### Table of band gap, mean nearest-neighbour distance and formation energy for crystals of space group R3c that contain selenium

I calculated the band gap, mean nearest-neighbour distance and formation energy of 12 crystals of space group R3c that contain selenium with PBE, using VASP, and the values are collected in the table below.

```
crystal,band gap (eV),mean nearest-neighbour distance (Å),formation energy (eV/atom)
GaInSe3,0.000,2.58,-0.4187
AgSe3N,0.000,2.05,0.4295
LiNbSe3,0.383,2.50,-0.7552
Ag3BiSe3,0.625,2.62,-0.1615
MnGeSe3,0.000,2.53,-0.2483
AlInSe3,0.000,2.59,-0.6009
AlGaSe3,0.000,2.55,-0.5828
LaGaSe3,1.792,2.48,-1.1615
AlBiSe3,0.997,2.63,-0.5110
ZnSiSe3,0.000,2.45,-0.2437
K3SbSe4,1.416,2.82,-0.8639
LaAlSe3,2.240,2.46,-1.2741
```

I get the highest formation energy for AgSe3N (0.4295 eV/atom) and the lowest formation energy for LaAlSe3 (-1.2741 eV/atom). I see a general trend: a higher formation energy usually comes with a smaller band gap. An exception I noticed is Ag3BiSe3: its formation energy of -0.1615 eV/atom is above the -0.6009 eV/atom of AlInSe3, but its band gap, 0.625 eV, is larger than the 0.000 eV I get for AlInSe3.